### Crystals of two elements: Fermi velocity and density of states near the Fermi level

For 11 crystals of two elements, the Fermi velocity and density of states near the Fermi level were calculated with TASK, using VASP 6.6.1. The values are given in the table below. The structures used here were obtained beforehand by relaxation with r2SCAN. It should be noted that the mean atomic mass is taken from the formula rather than from the calculations.

| crystal | structure | mean Fermi velocity (×10⁵ m/s) | mean atomic mass (u) | DOS within 0.2 eV of the Fermi level (states/eV per atom) |
|---|---|---|---|---|
| Cu2C | antifluorite | 7.390 | 46.4 | 0.453 |
| GaP | WC type | 12.092 | 50.3 | 0.322 |
| GaP | rock salt | 7.981 | 50.3 | 0.475 |
| SiGe | NiAs type | 12.106 | 50.4 | 0.312 |
| AlRu | CsCl type | 6.239 | 64.0 | 0.707 |
| GaAs | rock salt | 9.134 | 72.3 | 0.496 |
| Sn2C | antifluorite | 8.528 | 83.1 | 0.244 |
| GaSb | rock salt | 12.150 | 95.7 | 0.496 |
| HfN | rock salt | 11.562 | 96.2 | 0.283 |
| GaBi | rock salt | 12.977 | 139.4 | 0.523 |
| AuSn | NiAs type | 13.081 | 157.8 | 0.291 |

As a rule, the crystals with the higher mean atomic mass are also those with the higher Fermi velocity. An exception is found in Sn2C and GaP (WC type): Sn2C has the higher mean atomic mass of the two (83.1 u against 50.3 u), yet its Fermi velocity is lower than that of GaP (WC type) (8.528 ×10⁵ m/s against 12.092 ×10⁵ m/s). For GaP (rock salt) and SiGe, the mean atomic mass is almost equal (50.3 u and 50.4 u), while the Fermi velocity is clearly not (7.981 ×10⁵ m/s and 12.106 ×10⁵ m/s).